## Calculated work function, density of states near the Fermi level and surface energy for films with (110) faces

For this table we calculated the work function, density of states near the Fermi level and surface energy of 14 films with (110) faces, using PBE as implemented in CP2K.

| crystal | crystal structure | film | work function (eV) | DOS within 0.2 eV of the Fermi level (states/eV per atom) | surface energy (J/m²) |
|---|---|---|---|---|---|
| AgSe(110) | zinc blende | 4.2 Å | 5.807 | 1.2 | 0.254 |
| TaW(110) | CsCl type | 6.9 Å | 4.889 | 1.0 | 3.045 |
| NiCuRu(110) | I4mm | 3.7 Å | 4.810 | 1.5 | 2.104 |
| Ir(110) | fcc | 4.1 Å | 4.771 | 1.7 | 2.958 |
| Al2CuRu(110) | P4/mmm | 8.7 Å | 4.751 | 0.4 | 1.612 |
| WMo(110) | CsCl type | 9.0 Å | 4.671 | 0.9 | 3.088 |
| Nb4PBr(110) | P4mm | 7.1 Å | 4.472 | 0.7 | 1.002 |
| Nb3Al8(110) | C2/m | 3.5 Å | 4.379 | 0.6 | 1.885 |
| Ru(110) | fcc | 8.0 Å | 4.349 | 1.3 | 2.817 |
| VB(110) | rock salt | 6.1 Å | 4.334 | 1.0 | 4.008 |
| InAuSn(110) | I4mm | 11.6 Å | 4.321 | 0.4 | 0.264 |
| AgPb(110) | CsCl type | 7.8 Å | 4.119 | 0.5 | 0.408 |
| TiTaNbC3(110) | I4mm | 4.4 Å | 3.577 | 0.4 | 1.751 |
| LaC2(110) | I4/mmm | 11.2 Å | 2.487 | 0.3 | 0.564 |

Of all entries, LaC2(110) has the lowest density of states near the Fermi level and Ir(110) the highest, at 0.3 states/eV per atom and 1.7 states/eV per atom respectively. Crystals with a higher density of states near the Fermi level tend to have a larger work function as well, though not in every case. The trend does not hold for VB(110) and Al2CuRu(110). VB(110) has a higher density of states near the Fermi level than Al2CuRu(110) (1.0 states/eV per atom and 0.4 states/eV per atom). Its work function of 4.334 eV is still smaller than the 4.751 eV of Al2CuRu(110).